The bulk modulus and Debye temperature of crystals of three elements

We calculated the bulk modulus and Debye temperature of 14 crystals of three elements with PBEsol in Quantum ESPRESSO, and the results are listed below.

```
crystal   structure  bulk modulus (GPa)  elastic Debye temperature (K)
HfTiS4          I-4               11.09                         154.40
Rb4BrCl3      Pm-3m               15.72                         162.73
Cu4ICl3       P-43m               58.51                         195.12
SrPb3Se4      Pm-3m               51.26                         207.82
Pb2SeS        P-3m1               56.67                         218.04
Na4Br3Cl      Pm-3m               22.32                         231.37
Ca3GeSe4      Pm-3m               54.14                         317.94
Li2AlPd       F-43m               74.74                         381.93
ZnCu3O4       Pm-3m              201.27                         409.89
Zn3CuO4       Pm-3m              189.85                         471.09
Nb3MoN4       P-6m2              349.51                         702.24
SrAl2C2       P-3m1              121.56                         702.62
Al2CO         P-4m2              155.34                         813.13
Al2BN3         P3m1              231.07                         927.37
```

Looking down the Debye temperature column, the largest value belongs to Al2BN3 (927.37 K) and the smallest to HfTiS4 (154.40 K). On the whole, crystals with a higher Debye temperature also have a higher bulk modulus, though not every pair follows this.

Not all crystals follow this pattern. The Debye temperature is higher for Na4Br3Cl (231.37 K) than for Cu4ICl3 (195.12 K), whereas the bulk modulus of Na4Br3Cl (22.32 GPa) is lower than that of Cu4ICl3 (58.51 GPa). SrAl2C2 and ZnCu3O4 also go against the trend: SrAl2C2 has the higher Debye temperature (702.62 K against 409.89 K), yet its bulk modulus of 121.56 GPa is lower than the 201.27 GPa of ZnCu3O4.